The band gap, volume per atom, effective electron mass and density of crystals that contain selenium

The table lists the band gap, volume per atom, effective electron mass and density of 10 crystals that contain selenium, calculated with r2SCAN+rVV10 in VASP 6.6.1.

| crystal | structure | band gap (eV) | volume per atom (Å³) | electron mass (mₑ) | density (g/cm³) |
|---|---|---|---|---|---|
| Cd5TeSe4 | I-4m2 | 0.859 | 29.76 | 0.086 | 5.6 |
| GeSe2 | Ibam | 1.143 | 29.10 | 0.468 | 4.4 |
| HgSe | Pnma | 1.115 | 27.26 | 0.270 | 8.5 |
| Ge2TeSe | Pmc2_1 | 0.706 | 26.16 | 0.225 | 5.6 |
| SnSeS | P3m1 | 1.204 | 24.65 | 0.365 | 5.2 |
| WMo3Te6Se2 | P3m1 | 0.376 | 24.44 | 0.779 | 7.9 |
| Al2SeS | P-6m2 | 1.539 | 23.35 | 0.507 | 2.9 |
| B2Se3 | R-3c | 1.220 | 21.27 | 0.329 | 4.0 |
| WMoSe3S | P3m1 | 0.981 | 20.03 | 0.553 | 7.6 |
| WMoSe2S2 | Cm | 0.961 | 19.45 | 0.580 | 7.1 |

As a tendency, a higher density goes with a smaller band gap. A few crystals may depart from it. Not every pair follows the tendency. HgSe has the higher density (8.5 g/cm³, compared with 5.6 g/cm³ for Ge2TeSe), yet its band gap is larger (1.115 eV, compared with 0.706 eV).